The values of band gap, mean nearest-neighbour distance and maximum zone-centre phonon frequency without LO shift shown here for 13 crystals of four elements were obtained from calculations with rev-vdW-DF2, run in CP2K.

| crystal | band gap (eV) | mean nearest-neighbour distance (Å) | max. phonon at Γ, no LO shift (cm⁻¹) |
|---|---|---|---|
| YAl2InN4 (P-42m) | 1.22 | 2.01 | 652.12 |
| SiSnSe2S2 (P2/m) | 0.34 | 2.46 | 413.33 |
| Al3InSbP3 (Pmm2) | 0.92 | 2.46 | 415.33 |
| TiPtSe2S2 (P2/m) | 0.20 | 2.47 | 317.73 |
| WMoTe2S2 (P-6m2) | 0.00 | 2.59 | 399.57 |
| TiTaSiGe (Pmmm) | 0.00 | 2.60 | 360.25 |
| HfSnSe2S2 (Pm) | 0.00 | 2.60 | 302.04 |
| ScInAsCl (R3m) | 1.33 | 2.64 | 364.11 |
| TaCuAg2Te4 (P-42m) | 1.13 | 2.66 | 213.85 |
| K2CuAsCl6 (Fm-3m) | 0.36 | 2.68 | 283.40 |
| K2Ca2BrCl5 (Cmmm) | 4.29 | 2.84 | 286.83 |
| GeBiSbTe4 (R3m) | 0.41 | 3.06 | 161.11 |
| K2Pb2SbP (P3m1) | 0.41 | 3.06 | 231.83 |

Of all the entries, YAl2InN4 reaches the highest maximum zone-centre phonon frequency without LO shift and GeBiSbTe4 the lowest, with 652.12 cm⁻¹ and 161.11 cm⁻¹ respectively. As a rule, though not without exceptions, the mean nearest-neighbour distance is smaller for crystals whose maximum zone-centre phonon frequency without LO shift is higher. The tendency does not hold for ScInAsCl and TiPtSe2S2. Although the maximum zone-centre phonon frequency without LO shift of ScInAsCl is higher (364.11 cm⁻¹ compared with 317.73 cm⁻¹), its mean nearest-neighbour distance of 2.64 Å is larger than the 2.47 Å of TiPtSe2S2.